## Calculated densities of states near the Fermi level of crystals that contain hafnium

Table contents: densities of states near the Fermi level of 11 crystals that contain hafnium, from LDA calculations performed with FLEUR MaX-R8.1. Input structures were relaxed with r2SCAN in a separate step. Mean atomic masses are derived from the formulae and do not result from the calculations.

| crystal | structure | DOS within 0.2 eV of the Fermi level (states/eV per atom) | mean atomic mass (u) |
|---|---|---|---|
| HfTi2C3 | Immm | 0.154 | 51.7 |
| Zr3HfN4 | Cmmm | 0.339 | 63.5 |
| HfNbC2 | R-3m | 0.283 | 73.9 |
| HfTaNb2N4 | P3m1 | 0.265 | 75.2 |
| Hf3Ta2N5 | C2/m | 0.298 | 96.7 |
| HfMoSi | Ima2 | 0.576 | 100.8 |
| HfAg5Sn2 | Pmm2 | 0.415 | 119.4 |
| Hf2C | CdI2 type | 0.682 | 123.0 |
| HfPd3 | Cu3Au type | 0.285 | 124.4 |
| Hf3Ga2 | P4/mbm | 1.051 | 135.0 |
| HfW2 | cubic Laves | 0.456 | 182.1 |

Among the listed crystals, density of states near the Fermi level is highest for Hf3Ga2 (1.051 states/eV per atom) and lowest for HfTi2C3 (0.154 states/eV per atom). Crystals with a higher mean atomic mass tend to have a higher density of states near the Fermi level.

HfPd3 deviates from this trend: its mean atomic mass (124.4 u) exceeds that of HfMoSi (100.8 u), yet its density of states near the Fermi level (0.285 states/eV per atom) is lower than that of HfMoSi (0.576 states/eV per atom). Mean atomic mass is almost the same for Hf2C and HfPd3 (123.0 u, 124.4 u), whereas their density of states near the Fermi level values are 0.682 states/eV per atom and 0.285 states/eV per atom.